Scope: 8 point defects in crystals that contain tellurium. Quantities: change in volume per atom and distance to the site's neighbours. All were calculated with rev-vdW-DF2 in VASP.

```json
[
  {"crystal": "WMo3Te6Se2", "crystal structure": "Pmm2", "defect": "Fe-doped, cell of 24 atoms", "change in volume (%)": -0.68, "mean distance to neighbours (Å)": 2.6459},
  {"crystal": "Ge4TeSe2S", "crystal structure": "Pm", "defect": "12.5% Ga", "change in volume (%)": -1.74, "mean distance to neighbours (Å)": 2.8258},
  {"crystal": "Sb2Te2Se", "crystal structure": "Cm", "defect": "12.5% Si", "change in volume (%)": -2.62, "mean distance to neighbours (Å)": 2.8693},
  {"crystal": "GaInTe2", "crystal structure": "P3m1", "defect": "5.56% Br", "change in volume (%)": -0.55, "mean distance to neighbours (Å)": 2.8825},
  {"crystal": "Cd2TeSe", "crystal structure": "P4/nmm", "defect": "6.25% Ga", "change in volume (%)": -0.55, "mean distance to neighbours (Å)": 2.9341},
  {"crystal": "GeBi2Te4", "crystal structure": "R-3m", "defect": "Al-doped, cell of 28 atoms", "change in volume (%)": -0.62, "mean distance to neighbours (Å)": 2.9382},
  {"crystal": "GeSb2Te2S2", "crystal structure": "R3m", "defect": "Sn-doped, cell of 28 atoms", "change in volume (%)": 1.49, "mean distance to neighbours (Å)": 3.0080},
  {"crystal": "ZrMoTe2Se2", "crystal structure": "P3m1", "defect": "Bi-doped, cell of 24 atoms", "change in volume (%)": 0.47, "mean distance to neighbours (Å)": 3.0394}
]
```

The trend is positive. Crystals whose distance to the site's neighbours is larger usually show a larger change in volume per atom. Compare Sb2Te2Se with 12.5% Si and Fe-doped WMo3Te6Se2. Distance to the site's neighbours: 2.8693 Å and 2.6459 Å. Change in volume per atom: -2.62 % and -0.68 %. So Sb2Te2Se with 12.5% Si has the larger distance to the site's neighbours but the smaller change in volume per atom. A similar distance to the site's neighbours does not mean a similar change in volume per atom. Sb2Te2Se with 12.5% Si and GaInTe2 with 5.56% Br show 2.8693 Å and 2.8825 Å, but -2.62 % and -0.55 %. The distance to the site's neighbours of Bi-doped ZrMoTe2Se2 is the largest in the set (3.0394 Å). The distance to the site's neighbours of Fe-doped WMo3Te6Se2 is the smallest (2.6459 Å).